Calculated minimum direct gaps of crystals of three elements

Below are minimum direct gaps for 15 crystals of three elements, as obtained from calculations with WC in GPAW. Prior to these calculations, all structures had been relaxed with r2SCAN. The column for mean atomic mass is computed from the formula alone.

\begin{tabular}{lrrr}
\hline
crystal & structure & mean atomic mass (u) & minimum direct gap (eV) \\
\hline
Zr2Al2O7 & C2/m & 31.67 & 3.567 \\
ZrTiO4 & C2/m & 33.85 & 2.813 \\
InAsO4 & P3\_121 & 42.29 & 2.567 \\
Si2PbN4 & P2\_1/m & 45.63 & 0.998 \\
K2PdCl4 & P4/mmm & 46.63 & 1.478 \\
WTeO6 & P2/m & 50.93 & 1.148 \\
TaAsO4 & P-4m2 & 53.31 & 1.501 \\
CdGeP2 & I-42d & 61.75 & 0.733 \\
Ba2ZnN2 & I4/mmm & 73.61 & 0.528 \\
Tl2SnCl6 & Fm-3m & 82.24 & 2.406 \\
ZnCdSe2 & P3m1 & 83.93 & 0.547 \\
Al2InSb3 & I-4m2 & 89.01 & 0.671 \\
Zn4Te3Se & P-4m2 & 90.41 & 0.962 \\
InAlSb2 & P3m1 & 96.33 & 0.291 \\
CsPbI3 & P4/mbm & 144.16 & 1.384 \\
\hline
\end{tabular}

Minimum direct gap and mean atomic mass tend to move in opposite directions here. Crystals with a larger minimum direct gap mostly show a lower mean atomic mass. The tendency does not hold for CsPbI3 compared with Ba2ZnN2. With minimum direct gap values of 1.384 eV and 0.528 eV, their mean atomic masses are 144.16 u and 73.61 u, so the mean atomic mass of CsPbI3 is higher.

Zr2Al2O7 has the largest minimum direct gap, at 3.567 eV. InAlSb2 has the smallest, at 0.291 eV. Of the crystals listed, 5 contain oxygen. Their mean minimum direct gap is 2.319 eV, against 1.000 eV for the others.